# Crystals of space group P-4m2 that contain sulfur: calculated mean nearest-neighbour distance, bulk modulus and Young's modulus

Calculations with PBEsol in VASP 6.6.1 supply the mean nearest-neighbour distance, bulk modulus and Young's modulus of 8 crystals of space group P-4m2 that contain sulfur, and the table collects the results.

<table>
<tr><th>crystal</th><th>mean nearest-neighbour distance (Å)</th><th>bulk modulus (GPa)</th><th>Young's modulus (GPa)</th></tr>
<tr><td>Hg2TeS</td><td>2.64</td><td>49.3</td><td>33</td></tr>
<tr><td>Cd4TeSeS2</td><td>2.59</td><td>52.8</td><td>42</td></tr>
<tr><td>Hg4Se3S</td><td>2.62</td><td>53.4</td><td>40</td></tr>
<tr><td>Cd4Se3S</td><td>2.60</td><td>54.6</td><td>43</td></tr>
<tr><td>MgCdS2</td><td>2.47</td><td>59.9</td><td>49</td></tr>
<tr><td>Zn4Se3S</td><td>2.40</td><td>68.6</td><td>78</td></tr>
<tr><td>Be2TeS</td><td>2.22</td><td>74.3</td><td>123</td></tr>
<tr><td>Hf2SiGeS2</td><td>2.60</td><td>144.1</td><td>240</td></tr>
</table>

The table suggests that the Young's modulus runs against the mean nearest-neighbour distance, so that a larger mean nearest-neighbour distance generally goes along with a lower Young's modulus. Hf2SiGeS2 and MgCdS2 run against this tendency. Hf2SiGeS2 has the larger mean nearest-neighbour distance (2.60 Å against 2.47 Å), while its Young's modulus of 240 GPa is higher than the 49 GPa of MgCdS2.